## Calculated band gaps of crystals with the wurtzite structure

For 12 crystals with the wurtzite structure, the band gaps were calculated with PBEsol0, using PySCF 2.15.1, and are collected in the following table. Before these calculations, the structures were relaxed with PBE. The mean atomic mass in the table was not calculated but follows from the formula of each crystal.

```
crystal,band gap (eV),mean atomic mass (u)
InSb,0.6,118.29
InAs,0.7,94.87
CdSe,1.7,95.69
CdTe,1.8,120.00
AlSb,2.1,74.37
CdS,2.4,72.23
CuI,2.4,95.22
AlAs,3.0,50.95
GaN,3.4,41.87
AlP,3.5,28.98
AlN,6.1,20.49
BN,7.3,12.41
```

Of all crystals listed, BN has the largest band gap, at 7.3 eV, and InSb the smallest, at 0.6 eV. The mean atomic mass and the band gap broadly run in opposite directions: the crystals with a higher mean atomic mass mostly have a smaller band gap. This does not hold for CdTe and InAs. The mean atomic mass of CdTe is higher (120.00 u against 94.87 u), but its band gap is larger, at 1.8 eV against 0.7 eV.